# Reading a table of beryllium-doped crystals: change in volume per atom and maximum gap near the Fermi level

Consider the following 10 beryllium-doped crystals. Their change in volume per atom and maximum gap near the Fermi level were calculated using VASP at the r2SCAN level, and the results are given in the table.

| crystal | crystal structure | defect | change in volume (%) | max. gap near the Fermi level (eV) |
|---|---|---|---|---|
| MgGeAs2 | I-42d | Be-doped, cell of 40 atoms | -2.00 | 1.188 |
| Mg2Cd4TeSe5 | P3m1 | Be-doped, cell of 48 atoms | -1.53 | 0.767 |
| ZnS | P6_3mc | Be-doped, cell of 36 atoms | -1.53 | 2.857 |
| AlAs | wurtzite | Be-doped, cell of 36 atoms | -1.37 | 2.090 |
| GaAlAs2 | P3m1 | Be-doped, cell of 48 atoms | -1.22 | 1.354 |
| CuBS2 | I-42d | Be-doped, cell of 32 atoms | 1.74 | 1.998 |
| SnS2 | I4_1/amd | Be-doped, cell of 24 atoms | -0.13 | 0.580 |
| B3AsP2 | Pmm2 | Be-doped, cell of 24 atoms | 1.99 | 1.132 |
| MgO | rock salt | Be-doped, cell of 54 atoms | -0.48 | 5.577 |
| AlBN2 | P3m1 | Be-doped, cell of 36 atoms | 1.38 | 4.926 |

No clear tendency links the maximum gaps near the Fermi level to the changes in volume per atom of these crystals. If we group together the 3 crystals that contain boron, their changes in volume per atom average 1.70 %. The other crystals average -1.18 %. Of all the crystals listed, Be-doped B3AsP2 has the largest change in volume per atom (1.99 %) and Be-doped MgGeAs2 the smallest (-2.00 %).